Density of states near the Fermi level and mean nearest-neighbour distance of crystals of three elements

The density of states near the Fermi level and mean nearest-neighbour distance reported here for 11 crystals of three elements are calculated values. I obtained them with r2SCAN, as implemented in GPAW 26.7.0, and list them in the table. I obtained the mean atomic mass from the chemical formula alone, not from the calculations.

```
crystal      structure  mean atomic mass (u)  DOS within 0.2 eV of the Fermi level (states/eV per atom)  mean nearest-neighbour distance (Å)
NbWC            P4/nmm                 96.25                                                      0.441                                2.094
ScGa2Ru        Heusler                 71.37                                                      0.400                                2.707
NbNF            Pmn2_1                 41.97                                                      0.286                                1.971
AlGaAu    half-Heusler                 97.89                                                      0.279                                2.615
LiLu2Pt        Heusler                137.99                                                      0.707                                2.968
Al4CuRu           R-3m                 45.42                                                      0.358                                2.505
Nb2PtW            Amm2                141.18                                                      0.966                                2.754
Li6TeC           P-6m2                 22.66                                                      0.080                                2.241
SrPd2Si2        I4/mmm                 71.33                                                      0.542                                2.648
Li2AgP        P6_3/mmc                 38.18                                                      0.055                                2.524
HfWO4             Cmmm                 71.05                                                      0.723                                2.026
```

- On the whole, the mean atomic mass rises with the density of states near the Fermi level: where the density of states near the Fermi level is higher, the mean atomic mass is mostly higher too.
- The trend breaks down for HfWO4 relative to AlGaAu. Its density of states near the Fermi level is higher, at 0.723 states/eV per atom against 0.279 states/eV per atom, but its mean atomic mass is lower, at 71.05 u against 97.89 u.
- Averaged over the 3 crystals that contain tungsten, the density of states near the Fermi level is 0.710 states/eV per atom. For the other crystals the mean is 0.338 states/eV per atom.
- At 0.966 states/eV per atom, the density of states near the Fermi level of Nb2PtW is the highest in the table. The lowest density of states near the Fermi level, 0.055 states/eV per atom, belongs to Li2AgP.